Below are 14 crystals that contain lead. For each one, tblite 0.8.0 calculations at the GFN1-xTB level give the bulk modulus and band gap shown. Not every crystal here is known to exist. Calculations of this kind do not show which ones can be made.

| crystal | structure | bulk modulus (GPa) | band gap (eV) |
|---|---|---|---|
| Si3PbC4 | Cm | 175.3 | 2.53 |
| Si3PbC4 | P-43m | 180.3 | 2.25 |
| Si3Ge2PbC6 | P31m | 174.9 | 2.23 |
| Si4GePbN8 | F-43m | 188.0 | 1.96 |
| Si3PbC4 | Pmm2 | 178.3 | 1.79 |
| Si2PbN4 | R3m | 158.1 | 1.23 |
| Si2PbN4 | Pm | 122.9 | 0.79 |
| Si6GePb | P3m1 | 64.7 | 0.00 |
| Ge7Pb | I-42m | 65.0 | 0.00 |
| Ge5PbC2 | P3m1 | 56.8 | 0.00 |
| SiGe6Pb | Amm2 | 58.4 | 0.00 |
| Si5Ge3PbC3 | P3m1 | 104.2 | 0.00 |
| Ge7Pb | P3m1 | 61.5 | 0.00 |
| Mo6PbSe4S4 | P-1 | 65.7 | 0.00 |

You can see a tendency for the bulk modulus to be higher where the band gap is larger. Compare Si3PbC4 (Cm) and Si4GePbN8: the band gap is 2.53 eV for Si3PbC4 (Cm) and 1.96 eV for Si4GePbN8, while the bulk modulus is 175.3 GPa and 188.0 GPa. So Si3PbC4 (Cm) has the larger band gap but a lower bulk modulus. Si3Ge2PbC6 and Si3PbC4 (Pmm2) also break the trend: Si3Ge2PbC6 has the larger band gap (2.23 eV against 1.79 eV), yet its bulk modulus is lower (174.9 GPa against 178.3 GPa). Averaged over the 10 crystals that contain silicon, the bulk modulus comes to 140.5 GPa. The other crystals give a mean of 62.2 GPa.